Below are the change in volume per atom and distance to the site's neighbours of 13 gallium-doped crystals, all calculated with r2SCAN in the unnamed plane-wave code.

```
crystal,crystal structure,defect,change in volume (%),mean distance to neighbours (Å)
ZrHfSi2O8,I-4m2,"Ga-doped, cell of 48 atoms",1.51,1.8026
ZnTe,P6_422,"Ga-doped, cell of 24 atoms",1.34,2.8066
TaSiC2,P3m1,"Ga-doped, cell of 32 atoms",1.13,2.0495
TiMoSi,Ima2,"Ga-doped, cell of 24 atoms",0.68,2.5818
Ag2SO3,P2_1/c,"Ga-doped, cell of 48 atoms",0.36,1.7877
Hf2Ge,I4/mcm,"Ga-doped, cell of 24 atoms",0.27,2.7870
MnAl,P4/mmm,"Ga-doped, cell of 32 atoms",0.07,2.6657
Mn3Al10,P6_3/mmc,"Ga-doped, cell of 26 atoms",0.05,2.8361
Zn3CdHg4Te8,R3m,"Ga-doped, cell of 48 atoms",0.00,2.6967
Al2AsP,P3m1,"Ga-doped, cell of 48 atoms",-0.03,2.4202
NbAlCo2,Heusler,"Ga-doped, cell of 32 atoms",-0.08,2.5833
Si2GeSnC2,P3m1,"Ga-doped, cell of 54 atoms",-0.13,2.2747
In2CS,R3m,"Ga-doped, cell of 52 atoms",-0.84,1.9432
```

In terms of distance to the site's neighbours, the range runs from 1.7877 Å for Ga-doped Ag2SO3 up to 2.8361 Å for Ga-doped Mn3Al10. The change in volume per atom and the distance to the site's neighbours don't seem to be related in any clear way here. On average, the distance to the site's neighbours is 2.0891 Å for the 3 crystals that contain carbon and 2.4968 Å for the others.